Energy above the bulk, work function, layer spacing and mean nearest-neighbour distance for a set of sheets that contain sulfur

Listed are 7 sheets that contain sulfur and their energy above the bulk, work function, layer spacing and mean nearest-neighbour distance. The calculations used r2SCAN+D3(BJ) and were carried out in VASP.

| crystal | form | energy above the bulk (J/m²) | work function (eV) | layer spacing (Å) | mean nearest-neighbour distance (Å) |
|---|---|---|---|---|---|
| TaSnS4 | 2 layers | 0.36 | 5.540 | 5.8066 | 2.482 |
| VWS4 | 2 layers | 0.52 | 6.012 | 6.0043 | 2.359 |
| TaWS4 | 2 layers | 0.53 | 6.002 | 6.0863 | 2.421 |
| TiSeS | 3 layers | 0.43 | 5.581 | 5.9154 | 2.458 |
| VS2 | 4 layers | 0.53 | 5.611 | 5.7901 | 2.335 |
| VSbS4 | 2 layers | 0.34 | 5.758 | 5.8096 | 2.388 |
| NbWS4 | 2 layers | 0.49 | 6.077 | 6.1197 | 2.417 |

Among these crystals, NbWS4 has the largest work function (6.077 eV) and TaSnS4 the smallest work function (5.540 eV). In most pairs of crystals, the one with the larger work function also has the larger layer spacing. Compare VWS4 with TaWS4. With 6.012 eV against 6.002 eV, VWS4 has the larger work function. Its layer spacing, however, is smaller, at 6.0043 Å against 6.0863 Å. Taken as a group, the 3 crystals that contain tungsten have a mean work function of 6.030 eV. The remaining crystals have a mean of 5.623 eV.